**Crystals of space group C2/m: maximum zone-centre phonon frequency without LO shift, longitudinal speed of sound and bulk modulus**

For this exercise we computed the maximum zone-centre phonon frequency without LO shift, longitudinal speed of sound and bulk modulus of 10 crystals of space group C2/m with MACE-MPA-0, using MACE, and collected the results in the following table. The mean atomic mass is included for comparison. It follows from the formula rather than from any calculation.

```
crystal     max. phonon at Γ, no LO shift (cm⁻¹)  longitudinal speed of sound (km/s)  bulk modulus (GPa)  mean atomic mass (u)
Ir6Ru                                        182                               5.995                 430                 179.2
Pb5SeS4                                      214                               3.293                  48                 124.3
WMo3                                         244                               6.266                 325                 117.9
NbWGe4                                       230                               5.549                 158                  94.5
Cu5Pt                                        227                               4.423                 149                  85.5
Ba4TaGaO8                                    677                               4.907                  97                  66.3
KSn2BiO6                                     694                               4.670                  76                  58.1
Co2NiPdSi8                                   352                               6.625                 165                  42.3
AlGa4N5                                      626                               7.532                 213                  37.6
Mg4Zn3O7                                     544                               7.578                 161                  29.0
```

As a rule, though not without exceptions, the crystals whose bulk modulus is higher are also those whose longitudinal speed of sound is higher. You can see an exception in Ir6Ru and Mg4Zn3O7: Ir6Ru has the higher bulk modulus of the two, 430 GPa compared with 161 GPa, and still its longitudinal speed of sound (5.995 km/s) is lower than that of Mg4Zn3O7 (7.578 km/s). In bulk modulus, NbWGe4 and Mg4Zn3O7 hardly differ (158 GPa against 161 GPa). In longitudinal speed of sound, however, they do: 5.549 km/s for NbWGe4, 7.578 km/s for Mg4Zn3O7.